**Worked example: density and mean nearest-neighbour distance of crystals of space group Pmn2_1**

For this exercise, 13 crystals of space group Pmn2_1 were calculated with GFN1-xTB in tblite, and the table gives their density and mean nearest-neighbour distance. The mean atomic mass is taken from the formula, not computed in the calculations.

| crystal | mean atomic mass (u) | density (g/cm³) | mean nearest-neighbour distance (Å) |
|---|---|---|---|
| B2PN | 16.65 | 3.1 | 1.69 |
| Ge7Sn | 78.39 | 5.2 | 2.50 |
| Si2Ge3Sn | 65.46 | 4.4 | 2.46 |
| GaAlAs2 | 61.64 | 4.5 | 2.44 |
| GaAlP2 | 39.66 | 3.0 | 2.40 |
| Ga2AsP | 61.34 | 4.4 | 2.45 |
| In3AsP2 | 80.22 | 4.9 | 2.59 |
| GaInP2 | 61.62 | 4.3 | 2.45 |
| AlInP2 | 50.94 | 3.6 | 2.42 |
| In2AsP | 83.88 | 5.1 | 2.59 |
| Al3Ga3As4P2 | 54.31 | 4.0 | 2.41 |
| W2SeS3 | 90.47 | 8.6 | 2.43 |
| Ge3Sn | 84.15 | 5.4 | 2.50 |

If we order the crystals by mean atomic mass, the mean nearest-neighbour distance mostly increases along the list as well. A case that runs against it is W2SeS3, whose mean atomic mass of 90.47 u exceeds the 78.39 u of Ge7Sn, while its mean nearest-neighbour distance of 2.43 Å is smaller than the value for Ge7Sn, 2.50 Å.